For 8 crystals of space group R32 I ran revPBE calculations in FLEUR MaX-R8.1 to get the band gaps. The values are in the table. Geometries: relaxed earlier with PBE, then kept fixed for these calculations. The mean atomic mass is fixed by the formula, so it is not part of the calculated results.

```
crystal    band gap (eV)  mean atomic mass (u)
Zr3W3Bi2             0.0                 155.4
Zr3Mo3Bi2            0.0                 122.4
GaInO3               1.5                  46.5
LaYAl2O6             4.6                  37.8
ScGaO3               3.8                  32.5
AlGaO3               3.8                  28.9
YScAl2O6             4.0                  28.4
MgZrAl2O6            3.8                  26.5
```

The mean atomic mass and the band gap tend to move in opposite directions in this table, although a few rows break the pattern. LaYAl2O6 and MgZrAl2O6 do not fit the trend: mean atomic mass 37.8 u against 26.5 u, yet band gap 4.6 eV against 3.8 eV, so the band gap of LaYAl2O6 is larger. Averaged over the 4 crystals that contain aluminium, the band gap is 4.0 eV. For the rest it is 1.3 eV.

I expect these revPBE band gaps to be on the low side compared with measurements.